### Results for crystals of space group P3m1: longitudinal speed of sound and elastic constant C13

Below are 15 crystals of space group P3m1 with their longitudinal speed of sound and elastic constant C13, as calculated in UPET with PET-OMat-S. Keep in mind that the mean atomic mass is worked out from the formula alone.

<table>
<tr><th>crystal</th><th>longitudinal speed of sound (km/s)</th><th>mean atomic mass (u)</th><th>C13 (GPa)</th></tr>
<tr><td>TiCoN2</td><td>7.30</td><td>33.7</td><td>149.28</td></tr>
<tr><td>Cr2Mo2CN3</td><td>8.65</td><td>43.7</td><td>185.06</td></tr>
<tr><td>Co2BrN</td><td>3.75</td><td>52.9</td><td>15.77</td></tr>
<tr><td>GaCuSeS</td><td>4.32</td><td>61.1</td><td>34.69</td></tr>
<tr><td>HfCrCN</td><td>7.15</td><td>64.1</td><td>161.31</td></tr>
<tr><td>Al2InAs3</td><td>4.93</td><td>65.6</td><td>30.57</td></tr>
<tr><td>AlCuAg</td><td>4.53</td><td>66.1</td><td>75.96</td></tr>
<tr><td>CrWPN</td><td>6.37</td><td>70.2</td><td>171.94</td></tr>
<tr><td>TiInAs2</td><td>3.63</td><td>78.1</td><td>47.61</td></tr>
<tr><td>In3As2P</td><td>4.16</td><td>87.5</td><td>26.98</td></tr>
<tr><td>ZnCd7Se8</td><td>3.55</td><td>92.8</td><td>31.23</td></tr>
<tr><td>Ni2AuPtSi2</td><td>4.21</td><td>94.3</td><td>107.09</td></tr>
<tr><td>MnFePd9Pt</td><td>4.38</td><td>105.3</td><td>94.45</td></tr>
<tr><td>CuAgIr</td><td>4.36</td><td>121.2</td><td>101.28</td></tr>
<tr><td>GePb2C</td><td>2.84</td><td>124.8</td><td>38.76</td></tr>
</table>

On the whole, the longitudinal speed of sound and the elastic constant C13 go up together: a higher longitudinal speed of sound tends to come with a higher elastic constant C13. Al2InAs3 and Ni2AuPtSi2 do not follow this. The longitudinal speed of sound of Al2InAs3 is higher (4.93 km/s versus 4.21 km/s), but its elastic constant C13 of 30.57 GPa is lower than the 107.09 GPa of Ni2AuPtSi2. We see this again for In3As2P compared with GePb2C: the longitudinal speed of sound is 4.16 km/s for In3As2P and 2.84 km/s for GePb2C, so In3As2P has the higher longitudinal speed of sound, but the elastic constant C13 of In3As2P is lower at 26.98 GPa versus 38.76 GPa. The highest elastic constant C13 in the table belongs to Cr2Mo2CN3 (185.06 GPa), the lowest elastic constant C13 to Co2BrN (15.77 GPa).